# Calculated density, c-axis phonon-limited resistivity at 300 K and c-axis product of resistivity and mean free path across crystals that contain vanadium

For 9 crystals that contain vanadium, the table reports density, c-axis phonon-limited resistivity at 300 K and c-axis product of resistivity and mean free path. All entries come from PBEsol calculations run in the unnamed code.

```
crystal,density (g/cm³),c-axis phonon-limited resistivity at 300 K (μΩ cm),c-axis product of resistivity and mean free path (×10⁻¹⁶ Ω m²)
VWSi2Ge2 (P4/mmm),8.78,46.26,54.6
TaVC (P3m1),11.09,22.90,23.9
ZrTiVC2 (R3m),5.81,41.07,17.3
NbVN2 (P3m1),6.15,77.06,15.9
VSiGe (I4mm),6.28,14.53,14.8
VMoSiC (P3m1),6.65,56.03,13.6
V2Sn (I4/mmm),7.94,25.13,12.1
Ta3VN2 (P3m1),13.74,16.58,11.0
TiVB2 (P4/mmm),4.83,7.43,8.4
```

Here, density and c-axis product of resistivity and mean free path show no consistent connection.